For 15 crystals of three elements, the minimum direct gaps were calculated with PBE using CP2K 2026.2. The results are tabulated below. The crystal structures had been relaxed with r2SCAN before these calculations. The mean atomic mass column followed directly from each formula and was not calculated.

```
crystal            mean atomic mass (u)  minimum direct gap (eV)
Mg3Zn5Se8 (Pm)                       64                      1.7
HfGeO4 (P-4m2)                       53                      1.2
La5YO9 (Cm)                          62                      3.9
AlPO4 (P3_121)                       20                      6.0
TiSnO3 (Imma)                        43                      0.7
PbTiO3 (Imma)                        61                      1.5
Ba4PdO6 (R-3c)                       68                      1.4
ScInN2 (Pmmn)                        47                      1.9
Ba3Zr2O7 (I4/mmm)                    59                      3.3
ZrSi2C3 (I-4m2)                      31                      0.3
K3NbO8 (I-42m)                       28                      3.0
Sc3GaN4 (C2/m)                       33                      0.5
Cs2PbF6 (Fm-3m)                      65                      4.2
AlIn2As3 (I-4m2)                     80                      0.3
MgCdS2 (P3m1)                        50                      1.9
```

For Mg3Zn5Se8 the mean atomic mass was 64 u and the minimum direct gap 1.7 eV. For Cs2PbF6 the mean atomic mass was close, at 65 u, but the minimum direct gap was 4.2 eV. In this set, the minimum direct gap did not follow the mean atomic mass in any clear way.